Crystals of space group P4mm: Fermi velocity and maximum zone-centre phonon frequency without LO shift

Calculations with PBE, run in VASP, supply the Fermi velocity and maximum zone-centre phonon frequency without LO shift of the 9 crystals of space group P4mm in the table.

```json
[
  {"crystal": "MnFe2Co", "mean Fermi velocity (×10⁵ m/s)": 2.3, "max. phonon at Γ, no LO shift (cm⁻¹)": 290.70},
  {"crystal": "TiTaAlRu", "mean Fermi velocity (×10⁵ m/s)": 2.4, "max. phonon at Γ, no LO shift (cm⁻¹)": 280.23},
  {"crystal": "TiAlCoCu", "mean Fermi velocity (×10⁵ m/s)": 2.8, "max. phonon at Γ, no LO shift (cm⁻¹)": 308.52},
  {"crystal": "Ti2ZnPd", "mean Fermi velocity (×10⁵ m/s)": 3.0, "max. phonon at Γ, no LO shift (cm⁻¹)": 286.56},
  {"crystal": "TaNi2Si", "mean Fermi velocity (×10⁵ m/s)": 3.5, "max. phonon at Γ, no LO shift (cm⁻¹)": 330.26},
  {"crystal": "AlNiCuW", "mean Fermi velocity (×10⁵ m/s)": 4.3, "max. phonon at Γ, no LO shift (cm⁻¹)": 300.86},
  {"crystal": "MnAlCoCu", "mean Fermi velocity (×10⁵ m/s)": 4.5, "max. phonon at Γ, no LO shift (cm⁻¹)": 325.79},
  {"crystal": "HfAlCu2", "mean Fermi velocity (×10⁵ m/s)": 4.6, "max. phonon at Γ, no LO shift (cm⁻¹)": 280.59},
  {"crystal": "Hf2CdAg", "mean Fermi velocity (×10⁵ m/s)": 5.3, "max. phonon at Γ, no LO shift (cm⁻¹)": 155.25}
]
```

Hf2CdAg has the lowest maximum zone-centre phonon frequency without LO shift of the set and TaNi2Si the highest, with 155.25 cm⁻¹ and 330.26 cm⁻¹. We find no clear connection between the Fermi velocity and the maximum zone-centre phonon frequency without LO shift among these crystals.